This table covers 15 films with (001) faces. The columns give density of states near the Fermi level and work function, calculated with LDA using SIESTA. The crystal structures were relaxed beforehand with PBE.

```
crystal,crystal structure,film,DOS within 0.2 eV of the Fermi level (states/eV per atom),work function (eV)
Ni3Pt(001),C2/c,5.5 Å,1.742,5.24
TiB(001),Pnma,4.6 Å,1.062,3.61
CoAs(001),Pnma,5.9 Å,0.666,4.99
TiNbN2(001),I4_1/amd,4.3 Å,0.618,3.01
Ni2Ge(001),Pnma,7.3 Å,0.613,4.65
HfP(001),rock salt,10.5 Å,0.576,3.91
TaW2Si6(001),Fmmm,6.9 Å,0.554,4.63
RhGe(001),Pnma,9.7 Å,0.544,4.63
Co3Ni2Si10(001),C2/m,8.1 Å,0.543,4.91
TaTeS(001),F-43m,16.0 Å,0.501,4.84
CoNiSiGe(001),P2_1,9.2 Å,0.474,4.62
ZrN(001),rock salt,9.2 Å,0.422,2.35
Cu4Pt(001),Immm,19.7 Å,0.387,4.41
ZrSi2(001),Cmcm,9.2 Å,0.386,4.31
Au(001),–,"10 Å, Au at the surface",0.293,5.45
```

For the density of states near the Fermi level, Au(001) marks the low end of the table and Ni3Pt(001) the high end. No clear pattern links the density of states near the Fermi level to the work function in this set. The density of states near the Fermi level hardly separates TiNbN2(001) (0.618 states/eV per atom) from Ni2Ge(001) (0.613 states/eV per atom). The work function does, at 3.01 eV and 4.65 eV.